Crystals of three elements and their calculated density of states near the Fermi level and density

Using the unnamed code with HSE06, the density of states near the Fermi level and density were calculated for 11 crystals of three elements, and the results are collected below.

```
crystal   structure  DOS within 0.2 eV of the Fermi level (states/eV per atom)  density (g/cm³)
Ti2AlC     P6_3/mmc                                                       0.24            4.085
La2PO2       I4/mmm                                                       0.21            5.435
AuPdSn4      P4/mmm                                                       0.36            8.999
NiCu2Sn        Amm2                                                       0.31            9.247
Cd3HgO4       Pm-3m                                                       0.07            9.354
Ta2Nb4C3      P-3m1                                                       0.21           10.254
CuRuMo2        Cmmm                                                       0.48           10.632
TiCu4Pt       F-43m                                                       0.25           10.723
Ta2VC3        P-3m1                                                       0.29           12.087
Hf4C3O         Cmmm                                                       0.18           12.923
Ir3Ru3W2      P-6m2                                                       0.29           18.498
```

Of all entries, the density of states near the Fermi level is highest for CuRuMo2, at 0.48 states/eV per atom, and lowest for Cd3HgO4, at 0.07 states/eV per atom. The density of states near the Fermi level and the density of these crystals do not appear to be related in any systematic way. Separating the table into the 3 crystals that contain oxygen and the rest gives mean values of density of states near the Fermi level of 0.15 states/eV per atom and 0.30 states/eV per atom, respectively.